### Entropy at 298 K and mean nearest-neighbour distance of crystals of the CsCl type that contain rhodium

Calculations with PET-OMAD-S in UPET gave the entropy at 298 K and mean nearest-neighbour distance of 7 crystals of the CsCl type that contain rhodium, which are listed in the table. Mean atomic masses were taken from the formulas, not from the calculations.

| crystal | entropy at 298 K (J/(K·mol of atoms)) | mean atomic mass (u) | mean nearest-neighbour distance (Å) |
|---|---|---|---|
| BeRh | 22.1 | 56 | 2.3829 |
| MgRh | 29.3 | 64 | 2.6685 |
| AlRh | 25.3 | 65 | 2.5718 |
| ScRh | 31.4 | 74 | 2.7567 |
| ZnRh | 31.9 | 84 | 2.5730 |
| GaRh | 33.5 | 86 | 2.5875 |
| InRh | 37.0 | 109 | 2.7612 |

A higher entropy at 298 K tended to go with a higher mean atomic mass in this table. An example that did not follow was MgRh against AlRh. The entropy at 298 K was 29.3 J/(K·mol of atoms) for MgRh and 25.3 J/(K·mol of atoms) for AlRh, yet the mean atomic mass of MgRh (64 u) was lower than that of AlRh (65 u).

InRh came out with the highest entropy at 298 K (37.0 J/(K·mol of atoms)), while BeRh had the lowest (22.1 J/(K·mol of atoms)). The series AlRh 25.3 J/(K·mol of atoms), GaRh 33.5 J/(K·mol of atoms), InRh 37.0 J/(K·mol of atoms) differed in only one element, taken from successive rows of one group, and its entropy at 298 K increased step by step.